# Crystals of space group Cm that contain sulfur: densities of states near the Fermi level

For 11 crystals of space group Cm that contain sulfur, we calculated the densities of states near the Fermi level with optB88-vdW in CP2K, and the results are listed in the table. The crystal structures were relaxed beforehand with a different method, PBE+D3(BJ). The mean atomic mass follows from the formula of each crystal and was not calculated.

| crystal | mean atomic mass (u) | DOS within 0.2 eV of the Fermi level (states/eV per atom) |
|---|---|---|
| TaNbPdS6 | 63.6 | 0.16 |
| TiPdMoS6 | 49.2 | 0.20 |
| ZrHfTaS6 | 71.4 | 0.31 |
| TaMo2SeS5 | 68.0 | 0.32 |
| Ta3TeS5 | 92.3 | 0.34 |
| ReMoSe2S2 | 84.0 | 0.41 |
| TiWSe2S2 | 75.6 | 0.43 |
| ReMoS4 | 68.4 | 0.45 |
| ReMo2SeS5 | 68.6 | 0.45 |
| NbWS4 | 67.5 | 0.46 |
| NbMoS4 | 52.8 | 0.50 |

Sorting the table by density of states near the Fermi level does not put the mean atomic mass in any recognisable order. The highest density of states near the Fermi level in the table belongs to NbMoS4, at 0.50 states/eV per atom, and the lowest to TaNbPdS6, at 0.16 states/eV per atom.